Density and volume per atom across crystals of space group R-3m

Below you'll find 12 crystals of space group R-3m with their density and volume per atom. These are calculated values. The method was AM05, run in VASP. The mean atomic mass was not calculated. It is read off from the formula of each crystal.

| crystal | mean atomic mass (u) | density (g/cm³) | volume per atom (Å³) |
|---|---|---|---|
| AgRu | 104 | 11.770 | 14.7 |
| ZnCdO2 | 52 | 7.672 | 11.4 |
| SnPbSe2 | 121 | 7.312 | 27.5 |
| Sb | 122 | 6.741 | 30.0 |
| CoNiO2 | 37 | 6.681 | 9.3 |
| ScInN2 | 47 | 6.571 | 11.9 |
| Zn2GaIn3O8 | 48 | 6.544 | 12.2 |
| BaPbO2 | 94 | 6.351 | 24.6 |
| Sc3InN4 | 38 | 5.502 | 11.5 |
| Sc4GaN5 | 32 | 4.903 | 10.8 |
| Li4GaIn2As | 50 | 4.830 | 17.3 |
| SiC4 | 15 | 3.365 | 7.5 |

Crystals with a higher mean atomic mass mostly have a larger volume per atom as well. It is a tendency, not a strict rule. ZnCdO2 and ScInN2 go against this. ZnCdO2 has the higher mean atomic mass, 52 u against 47 u. Yet its volume per atom is smaller, 11.4 Å³ against 11.9 Å³.